Calculated minimum direct gap and electron affinity for films with (010) faces

Values of minimum direct gap and electron affinity for 11 films with (010) faces are given below. They were computed with VASP using PBE.

\begin{tabular}{lrrrr}
\hline
crystal & crystal structure & film & minimum direct gap (eV) & electron affinity (eV) \\
\hline
AlGaSbAs(010) & Cm & 6.3 Å & 0.68 & 4.48 \\
Cd2SiO4(010) & Pbam & 4.9 Å & 0.41 & 4.35 \\
Al2AsP(010) & Cm & 17.9 Å & 1.47 & 4.43 \\
ZnCd2SeS2(010) & Imm2 & 4.1 Å & 1.85 & 3.71 \\
AlIn2SbP2(010) & Imm2 & 10.7 Å & 0.55 & 4.14 \\
La2MgTiO6(010) & P2\_1/c & 5.7 Å & 3.36 & 1.89 \\
Bi2Sb2Te5Se(010) & Cm & 6.4 Å & 0.58 & 4.26 \\
MgSiN2(010) & Pna2\_1 & 9.7 Å & 3.08 & 2.60 \\
GaIn4Sb5(010) & Cm & 9.3 Å & 0.73 & 3.90 \\
Y2ScNbO7(010) & Cm & 9.6 Å & 3.77 & 1.88 \\
TaNbO5(010) & Cm & 3.9 Å & 2.82 & 4.00 \\
\hline
\end{tabular}

Of all entries, AlGaSbAs(010) has the largest electron affinity, at 4.48 eV, and Y2ScNbO7(010) the smallest, at 1.88 eV. The data show a general tendency for minimum direct gap to fall as electron affinity rises. Al2AsP(010) departs from the tendency relative to AlIn2SbP2(010): electron affinity 4.43 eV against 4.14 eV, minimum direct gap 1.47 eV against 0.55 eV. Its minimum direct gap is thus larger although its electron affinity is larger. The 3 crystals that contain aluminium have a mean electron affinity of 4.35 eV. For the others, the mean is 3.32 eV.